Electron affinity and band gap for films that contain sulfur

Here we collect 6 films that contain sulfur. For each one the table gives the electron affinity and band gap, calculated with PW91 using Quantum ESPRESSO 7.5. We did not relax the structures with the same method. They had already been relaxed with PBEsol.

| crystal | crystal structure | film | electron affinity (eV) | band gap (eV) |
|---|---|---|---|---|
| MgZn2S3(11-20) | P3m1 | 7.7 Å | 3.44 | 2.7 |
| SrS(001) | rock salt | 17.9 Å | 2.17 | 2.4 |
| RbAuS(100) | Cmcm | 6.6 Å | 2.39 | 2.0 |
| Pb2SeS(11-20) | R-3m | 8.5 Å | 3.48 | 1.2 |
| PbS(110) | rock salt | 12.5 Å | 3.50 | 1.1 |
| HgS(110) | zinc blende | 10.4 Å | 5.03 | 0.5 |

On the whole, a larger electron affinity goes with a smaller band gap in this table. Expect some exceptions. An example that breaks the pattern: MgZn2S3(11-20) (electron affinity 3.44 eV, band gap 2.7 eV) and SrS(001) (electron affinity 2.17 eV, band gap 2.4 eV). Although the electron affinity of MgZn2S3(11-20) is larger, its band gap is larger. MgZn2S3(11-20) and Pb2SeS(11-20) almost match in electron affinity, at 3.44 eV and 3.48 eV, but differ clearly in band gap, at 2.7 eV and 1.2 eV. Among these crystals, MgZn2S3(11-20) has the largest band gap (2.7 eV) and HgS(110) the smallest (0.5 eV).